# Volume per atom and effective electron mass across crystals that contain strontium

Each row is one of 10 crystals that contain strontium, with its calculated volume per atom and effective electron mass. The method was r2SCAN, and the program was VASP 6.6.1.

| crystal | volume per atom (Å³) | electron mass (mₑ) |
|---|---|---|
| Sr2CaTe3 (P-3m1) | 36.0 | 0.36 |
| SrMgTe2 (R-3m) | 31.7 | 0.38 |
| Sr2AuP (Heusler) | 26.6 | 0.17 |
| Sr2ZnN2 (I4/mmm) | 19.1 | 0.36 |
| Ba3SrHf2O8 (Amm2) | 16.3 | 0.55 |
| SrCaZr2O6 (P4/mmm) | 14.1 | 0.52 |
| BaSrHfTiO6 (Pmm2) | 13.4 | 0.71 |
| BaSrHfTiO6 (F-43m) | 13.3 | 0.69 |
| Sr2HfTiO6 (P4/mmm) | 13.0 | 0.70 |
| Sr2MgWO6 (I4/m) | 12.4 | 1.20 |

The volume per atom of Sr2CaTe3 is the largest here, at 36.0 Å³. That of Sr2MgWO6 is the smallest, at 12.4 Å³. Crystals with a larger effective electron mass tend to have a smaller volume per atom. Sr2CaTe3 breaks the tendency. With 0.36 mₑ, its effective electron mass is larger than the 0.17 mₑ of Sr2AuP. Its volume per atom of 36.0 Å³ is larger than the 26.6 Å³ of Sr2AuP. These calculations do not show whether all of these crystals can be made. Some exist only on paper.